# Crystals of space group Cm: band gaps

The table below lists the band gaps of 16 crystals of space group Cm, calculated with r2SCAN in VASP. The calculations were performed on crystal structures that had first been relaxed with PBEsol. The mean atomic mass requires no calculation. It is obtained from the formula of each crystal.

```
crystal     band gap (eV)  mean atomic mass (u)
SiGeN2O               4.3                    29
Mg2GeS2O2             1.6                    31
Al3GaS6               2.2                    34
HfSi3Ge2N8            2.1                    37
Al3Ga3SbN5            0.0                    40
Al5As3P2              1.8                    42
TaNb3O10              2.0                    44
Al5SbAs3P             1.3                    51
TiSeS                 0.0                    53
Nb4AsP3               0.0                    67
AlGa4InAs6            1.0                    73
La4Se3SO4             0.9                    74
Ta3Nb2C5              0.0                    79
Hf2NbW2N5             0.0                    89
In2Ag2Sn              0.0                   113
CdHg3Te4              0.0                   153
```

Among the 3 crystals that contain germanium, the band gap averages 2.7 eV, whereas the remaining crystals average 0.7 eV. On the whole, the mean atomic mass is lower where the band gap is larger. Compared with Al3Ga3SbN5, AlGa4InAs6 has the larger band gap (1.0 eV against 0.0 eV) and nevertheless the higher mean atomic mass (73 u against 40 u), contrary to the tendency.